**Gap between filled and empty levels and maximum atomic spin moment for a set of point defects in crystals that contain aluminium**

We calculate the gap between filled and empty levels and maximum atomic spin moment of 6 point defects in crystals that contain aluminium. We use r2SCAN and run the calculations in VASP. The table below shows the results. Before these calculations we relax all structures with PBE.

| crystal | crystal structure | defect | gap between filled and empty levels (eV) | max. spin moment of an atom (μB) |
|---|---|---|---|---|
| AlBN2 | – | N vacancy (next to 2 B), sheet, cell of 31 atoms | 1.2 | 0.177 |
| ScAlN2 | Pmn2_1 | Sc vacancy, cell of 31 atoms | 0.3 | 0.542 |
| KAlTeSe | Fmmm | Pb-doped, cell of 32 atoms | 0.1 | 0.139 |
| ScAl5N6 | R3 | O-doped, cell of 24 atoms | 0.0 | 0.150 |
| AlGaIn2O6 | R3 | Ga vacancy, cell of 39 atoms | 0.0 | 0.469 |
| LaYAl2O6 | R32 | Y vacancy, cell of 39 atoms | 0.0 | 0.313 |

Pb-doped KAlTeSe shows the smallest maximum atomic spin moment, 0.139 μB. The Sc vacancy in ScAlN2 shows the largest, 0.542 μB. Compare the gap between filled and empty levels with the maximum atomic spin moment. No clear trend links them in this set.